### Sheets that contain tellurium: calculated ionisation energy and band gap

For 7 sheets that contain tellurium, the ionisation energy and band gap given below were obtained from r2SCAN+D3(BJ) calculations performed in GPAW.

| crystal | form | ionisation energy (eV) | band gap (eV) |
|---|---|---|---|
| AsPTe3 | single layer | 4.6 | 0.5 |
| CrGeTe3 | 2 layers | 5.2 | 0.7 |
| BiSbTeSe2 | 3 layers | 5.5 | 0.9 |
| Sb2TeSe2 | turned 180°, Se over Se | 5.5 | 0.9 |
| In2Te5 | single layer | 5.2 | 1.4 |
| InTe | turned 180°, Te over Te | 5.4 | 1.6 |
| TeSeO6 | 2 layers | 9.5 | 3.1 |

With 9.5 eV, TeSeO6 shows the highest ionisation energy of the crystals listed, whereas AsPTe3 shows the lowest ionisation energy, 4.6 eV. A larger band gap generally goes with a higher ionisation energy in this set.

In2Te5 and BiSbTeSe2 depart from this tendency. In2Te5 has the larger band gap (1.4 eV against 0.9 eV), yet its ionisation energy (5.2 eV) is lower than that of BiSbTeSe2 (5.5 eV). For the 3 crystals that contain selenium, the ionisation energy averages 6.8 eV. The other crystals average 5.1 eV.